Here we compare 8 films that contain manganese by their work function and net spin moment per atom. All values come from calculations with LDA in SIESTA 5.4.2. A relaxation with PBEsol precedes these calculations and supplies the structures.

| crystal | crystal structure | film | work function (eV) | net moment per atom (μB) |
|---|---|---|---|---|
| MnCoGe2(100) | C2/m | 5.5 Å | 4.176 | 0.849 |
| MnZn2Au(110) | P4/mmm | 5.9 Å | 4.568 | 0.784 |
| MnAlGe(100) | P4/nmm | 5.8 Å | 4.618 | 0.709 |
| MnCoSi(010) | Pnma | 5.4 Å | 4.701 | 1.222 |
| MnFe3NiPt(110) | P4mm | 5.4 Å | 4.710 | 2.154 |
| Mn2Co2SiGe(11-20) | P-6m2 | 6.0 Å | 4.867 | 1.032 |
| Mn2Au5(100) | C2/m | 4.5 Å | 4.918 | 1.256 |
| MnFe2(001) | Fmmm | 11.9 Å | 4.934 | 1.677 |

Of all entries, MnFe3NiPt(110) has the largest net spin moment per atom, at 2.154 μB, and MnAlGe(100) the smallest net spin moment per atom, at 0.709 μB. Crystals with a larger work function mostly have a larger net spin moment per atom as well. MnAlGe(100) runs against this tendency: its work function is larger than that of MnCoGe2(100) (4.618 eV against 4.176 eV), yet its net spin moment per atom is smaller (0.709 μB against 0.849 μB). Crystals that contain germanium, 3 in this table, reach a mean net spin moment per atom of 0.863 μB, while the others average 1.419 μB. MnCoSi(010) and MnFe3NiPt(110) have nearly the same work function (4.701 eV and 4.710 eV) but clearly different net spin moments per atom (1.222 μB and 2.154 μB).